Listed here are 15 crystals that contain bismuth, each with its Poisson's ratio and volume per atom as calculated in VASP at the r2SCAN level. It should be kept in mind that some of these crystals exist only on paper, and calculations like these cannot show whether they can be made.

| crystal | structure | Poisson's ratio | volume per atom (Å³) |
|---|---|---|---|
| BiO2 | I4_1/amd | 0.424 | 17.6 |
| ThBiTe | P4/nmm | 0.312 | 31.5 |
| Nb6BiSb | Pm-3 | 0.304 | 18.8 |
| In2BiSb | P-4m2 | 0.297 | 36.9 |
| In4BiSbP2 | Pmm2 | 0.294 | 30.9 |
| SnBi | rock salt | 0.286 | 31.5 |
| TlBiO3 | cubic perovskite | 0.273 | 15.5 |
| BaAuBi | P6_3/mmc | 0.268 | 33.1 |
| BiO2 | C2/c | 0.262 | 14.3 |
| Ba2YBiO6 | Fm-3m | 0.254 | 16.0 |
| BaAgBi | P6_3/mmc | 0.237 | 33.5 |
| CaMg2Bi2 | P-3m1 | 0.222 | 30.1 |
| InBiTe2 | R-3m | 0.218 | 33.7 |
| RbBiO3 | cubic perovskite | 0.192 | 15.5 |
| Sr6BiSbN2 | Fm-3m | 0.174 | 28.3 |

No clear trend links the Poisson's ratio to the volume per atom in the data shown here. BiO2 (I4_1/amd) shows the highest Poisson's ratio in this set, 0.424, and Sr6BiSbN2 the lowest, 0.174. TlBiO3 and BaAuBi have nearly the same Poisson's ratio, 0.273 and 0.268, yet their volume per atom differs clearly, at 15.5 Å³ and 33.1 Å³.